**Band gap and lattice parameter c for a set of crystals of space group P4_2/mnm**

This table collects calculated band gap and lattice parameter c for 9 crystals of space group P4_2/mnm. The calculations were carried out in the unnamed plane-wave code with HSE06.

```
crystal  band gap (eV)   c (Å)
BeO               9.19  2.6778
AlN               5.22  3.0975
TiO2              3.44  2.9439
ScN               3.21  3.5558
GaN               3.19  3.1821
MoO2              0.00  3.1681
NbO2              0.00  2.8557
TiSe2             0.00  3.5464
TaO2              0.00  2.8477
```

In this table there is no clear relationship between the band gap and the lattice parameter c.